We ran PBEsol calculations in GPAW on 6 barium vacancies, and the table shows the resulting outward shift of the neighbours, density of states near the Fermi level and maximum shift of a host atom.

```
crystal   crystal structure                                                      defect  mean outward shift of neighbours (Å)  DOS within 0.4 eV of the Fermi level (states/eV per atom)  max. shift of a host atom (Å)
BaAlGe                P-6m2                                Ba vacancy, cell of 23 atoms                                  0.02                                                      0.479                          0.067
BaCu4As2               R-3m                                Ba vacancy, cell of 27 atoms                                 -0.01                                                      0.277                          0.063
Ba2SiGe                Amm2  Ba vacancy (next to 8 Ba, 4 Ge and 3 Si), cell of 27 atoms                                 -0.02                                                      0.439                          0.180
BaIr2B2              I4/mmm                                Ba vacancy, cell of 24 atoms                                 -0.01                                                      0.303                          0.230
KBaNa4                P-6m2                                Ba vacancy, cell of 35 atoms                                  0.01                                                      0.724                          0.268
BaAl4                I4/mmm                                Ba vacancy, cell of 44 atoms                                 -0.04                                                      0.295                          0.065
```

The Ba vacancy in KBaNa4 shows the highest density of states near the Fermi level in this set, 0.724 states/eV per atom, and the Ba vacancy in BaCu4As2 the lowest, 0.277 states/eV per atom. There is a general tendency for the density of states near the Fermi level to be higher in crystals whose maximum shift of a host atom is larger, with some exceptions. One exception to this is the Ba vacancy in BaIr2B2, which has a larger maximum shift of a host atom than the Ba vacancy in BaAlGe (0.230 Å against 0.067 Å), yet its density of states near the Fermi level of 0.303 states/eV per atom is lower than the 0.479 states/eV per atom of the Ba vacancy in BaAlGe.